Computed minimum direct gaps across crystals that contain zinc

We report the minimum direct gaps of 6 crystals that contain zinc, calculated at the G0W0@HSE06 level with VASP 6.6.1. All structures had previously been relaxed at the HSE06 level. The formula alone determines the mean atomic mass listed in the table.

```
crystal	structure	mean atomic mass (u)	minimum direct gap (eV)
ZnSnAs2	I-42d	83.48	0.775
ZnTe	P6_422	96.49	1.525
ZnSiAs2	I-42d	60.83	1.881
ZnS	P6_3mc	48.72	3.762
ZnS	zinc blende	48.72	3.817
ZnS	wurtzite	48.72	3.886
```

- In general, mean atomic mass falls as minimum direct gap rises in this set.
- For ZnTe and ZnSnAs2, the trend is reversed: 1.525 eV against 0.775 eV in minimum direct gap, but 96.49 u against 83.48 u in mean atomic mass, so the mean atomic mass of ZnTe is higher.
- Crystals that contain sulfur (3 in total) have a mean minimum direct gap of 3.822 eV, against 1.394 eV for the others.